# Crystals that contain copper compared by Fermi velocity and density of states near the Fermi level

For 11 crystals that contain copper we computed the Fermi velocity and density of states near the Fermi level at the rSCAN level in GPAW. The results are given in the following table. For the structures, we relied on a prior relaxation with PBE. The mean atomic mass is not a calculated result. It follows directly from the formula.

\begin{tabular}{lrrrr}
\hline
crystal & structure & mean Fermi velocity (×10⁵ m/s) & mean atomic mass (u) & DOS within 0.2 eV of the Fermi level (states/eV per atom) \\
\hline
Li2CuGe & F-43m & 9.466 & 38 & 0.257 \\
AlCu & WC type & 8.583 & 45 & 0.221 \\
TiCu & WC type & 2.883 & 56 & 1.118 \\
TiCu & CsCl type & 1.940 & 56 & 1.910 \\
MgCuAsBr & P4/mmm & 4.464 & 61 & 0.601 \\
CoNiCu2 & P3m1 & 4.069 & 61 & 0.712 \\
AlCuTe2 & R-3m & 5.362 & 86 & 0.403 \\
La2AlCu & P4/mmm & 3.533 & 92 & 0.789 \\
InCuTe2 & C2/m & 5.616 & 108 & 0.628 \\
CuPt & R-3m & 7.876 & 129 & 0.400 \\
CuPt & CsCl type & 3.276 & 129 & 0.943 \\
\hline
\end{tabular}

There is a tendency for a higher density of states near the Fermi level to come with a lower Fermi velocity, with some exceptions. For Li2CuGe against AlCu it works the other way: the higher density of states near the Fermi level belongs to Li2CuGe (0.257 states/eV per atom against 0.221 states/eV per atom), but the Fermi velocity of Li2CuGe is higher (9.466 ×10⁵ m/s against 8.583 ×10⁵ m/s). Looking at the Fermi velocity, Li2CuGe comes out on top with 9.466 ×10⁵ m/s, and TiCu (CsCl type) comes last with 1.940 ×10⁵ m/s.